The table lists maximum zone-centre phonon frequency without LO shift, density, elastic constant C44 and elastic constant C11 for 11 crystals of space group R3, all computed with SevenNet-l3i5 in SevenNet. Whether every crystal here can actually be made is not something these calculations tell you. Some are purely hypothetical.

| crystal | max. phonon at Γ, no LO shift (cm⁻¹) | density (g/cm³) | C44 (GPa) | C11 (GPa) |
|---|---|---|---|---|
| Zr3Si3N8 | 846.8 | 4.679 | 62.2 | 248.47 |
| Al5GaN6 | 715.8 | 3.699 | 103.2 | 352.04 |
| In2CdGeO6 | 608.7 | 6.771 | 42.8 | 254.52 |
| ScFe2RuO6 | 599.2 | 5.194 | 47.0 | 248.78 |
| LaFe2RuO6 | 513.8 | 6.130 | 40.6 | 214.75 |
| Co3PtSi4 | 388.0 | 8.518 | 41.3 | 303.17 |
| FeNi3Si4 | 370.6 | 6.338 | 52.4 | 249.63 |
| ScAlGaInS6 | 346.1 | 3.719 | 24.4 | 130.08 |
| Li2NbBiS6 | 344.7 | 4.041 | 1.8 | 43.73 |
| AlIn6Sb7 | 256.9 | 5.227 | 11.4 | 56.83 |
| Zr3GaMo3Sn | 253.9 | 8.432 | 67.4 | 212.66 |

Where the elastic constant C11 is higher, the maximum zone-centre phonon frequency without LO shift is mostly higher as well. An exception: Co3PtSi4 has a higher elastic constant C11 than Zr3Si3N8 (303.17 GPa, 248.47 GPa), and still its maximum zone-centre phonon frequency without LO shift is lower (388.0 cm⁻¹, 846.8 cm⁻¹). FeNi3Si4 is likewise an exception. Compared with LaFe2RuO6, it has the higher elastic constant C11 (249.63 GPa against 214.75 GPa), while its maximum zone-centre phonon frequency without LO shift (370.6 cm⁻¹) is lower than that of LaFe2RuO6 (513.8 cm⁻¹). The maximum zone-centre phonon frequency without LO shift ranges from 253.9 cm⁻¹ for Zr3GaMo3Sn to 846.8 cm⁻¹ for Zr3Si3N8.